The table below contains 7 crystals of space group P-6m2 that contain selenium, together with their density and lattice parameter a as calculated in the chgnet package with CHGNet 0.3.0+D3(BJ).

```
crystal	density (g/cm³)	a (Å)
InSe	5.53	4.024
GaSe	5.19	3.778
Al2SeS	3.16	3.578
WMoSe4	8.28	3.284
WMoSe2S2	7.43	3.233
MoSeS	6.19	3.226
WSeS	8.66	3.223
```

Crystals with a larger lattice parameter a tend to have a lower density. The tendency does not hold for every pair. For InSe, the lattice parameter a is larger than for Al2SeS (4.024 Å and 3.578 Å), but the density is higher (5.53 g/cm³ and 3.16 g/cm³). Separating the 3 crystals that contain tungsten from the rest gives a mean density of 8.12 g/cm³ for the former and 5.02 g/cm³ for the latter. For MoSeS and WSeS, the lattice parameter a is nearly equal (3.226 Å and 3.223 Å), while the density differs markedly (6.19 g/cm³ and 8.66 g/cm³). The density is highest for WSeS, at 8.66 g/cm³, and lowest for Al2SeS, at 3.16 g/cm³.